Crystals with the rock-salt structure: density of states near the Fermi level and Fermi velocity

This table contains 15 crystals with the rock-salt structure. Their density of states near the Fermi level and Fermi velocity were not taken from experiment but calculated with LDA in PySCF. Prior to these calculations, all structures were relaxed with PBEsol. The mean atomic mass listed in the table follows from the formula of each crystal rather than from the computed results.

| crystal | DOS within 0.2 eV of the Fermi level (states/eV per atom) | mean atomic mass (u) | mean Fermi velocity (×10⁵ m/s) |
|---|---|---|---|
| SiC | 0.155 | 20 | 5.10 |
| HfN | 0.289 | 96 | 11.49 |
| NbC | 0.356 | 52 | 8.27 |
| BP | 0.377 | 21 | 10.79 |
| InTe | 0.438 | 121 | 10.64 |
| PdSe | 0.564 | 93 | 9.62 |
| AlSb | 0.568 | 74 | 9.04 |
| LaTe | 0.571 | 133 | 8.26 |
| BiTe | 0.734 | 168 | 12.83 |
| CeC | 0.833 | 76 | 3.12 |
| CeN | 0.982 | 77 | 2.64 |
| TmN | 2.163 | 91 | 1.08 |
| HoSb | 7.067 | 143 | 0.29 |
| HoAs | 7.104 | 120 | 0.34 |
| HoBi | 7.162 | 187 | 0.28 |

In general, a higher Fermi velocity goes with a lower density of states near the Fermi level in this table, although the relation does not hold for every pair. An exception to this tendency is BiTe: its Fermi velocity is higher than that of SiC (12.83 ×10⁵ m/s against 5.10 ×10⁵ m/s), yet its density of states near the Fermi level is higher (0.734 states/eV per atom against 0.155 states/eV per atom).